For 15 point defects in crystals that contain caesium, the gap between filled and empty levels and defect formation energy were calculated with PBE using GPAW, and the results are collected in the following table.

| crystal | crystal structure | defect | gap between filled and empty levels (eV) | defect formation energy (eV) |
|---|---|---|---|---|
| Cs2PdCl4 | P4/mmm | Cl vacancy, cell of 27 atoms | 0.6 | 2.29 |
| Cs2NaYF6 | Fm-3m | Na interstitial, cell of 31 atoms | 0.0 | 3.08 |
| CsH | CsCl type | Cs interstitial, cell of 33 atoms | 0.0 | 3.61 |
| Cs2Te3 | Cmc2_1 | Te vacancy (5-fold site), cell of 29 atoms | 0.4 | 0.05 |
| Cs4PCl | Pmc2_1 | Cl vacancy, cell of 23 atoms | 0.0 | 4.05 |
| CsLiBr2 | P4/nmm | Li vacancy, cell of 31 atoms | 0.0 | 3.76 |
| CsRbK2I2Br2 | I-4m2 | Cs-on-K antisite (next to 2 Br and 4 I), cell of 32 atoms | 3.8 | −0.07 |
| CsBr | I4/mmm | Cs vacancy, −1.5% biaxial strain in the (001) plane, cell of 31 atoms | 0.0 | 0.94 |
| CsCaF3 | cubic perovskite | Ca-on-Cs antisite, cell of 35 atoms | 0.2 | 1.46 |
| CsRbCl2O6 | R3m | Cl vacancy (site 2 of 2), cell of 29 atoms | 1.2 | 1.16 |
| CsK3Cl4 | Pm-3m | K-on-Cs antisite, cell of 32 atoms | 4.6 | −0.29 |
| Cs2SnCl6 | Fm-3m | Cl vacancy, cell of 35 atoms | 0.3 | 2.08 |
| CsKPdBr4 | Pmmm | K vacancy, cell of 27 atoms | 0.0 | 4.13 |
| CsKTeCl6 | F-43m | Cs vacancy, cell of 35 atoms | 0.0 | 4.72 |
| CsAlBr4 | Pnma | Br interstitial, cell of 25 atoms | 0.6 | 0.72 |

- At one end of the range lies the Cs vacancy in CsKTeCl6, with a defect formation energy of 4.72 eV. At the other lies the K-on-Cs antisite in CsK3Cl4, with −0.29 eV.
- Where the defect formation energy is higher, the gap between filled and empty levels is mostly smaller.
- Against this trend, the Cl vacancy in Cs2PdCl4 has a higher defect formation energy than the Cs vacancy in CsBr (2.29 eV and 0.94 eV), but a gap between filled and empty levels that is larger, 0.6 eV as opposed to 0.0 eV.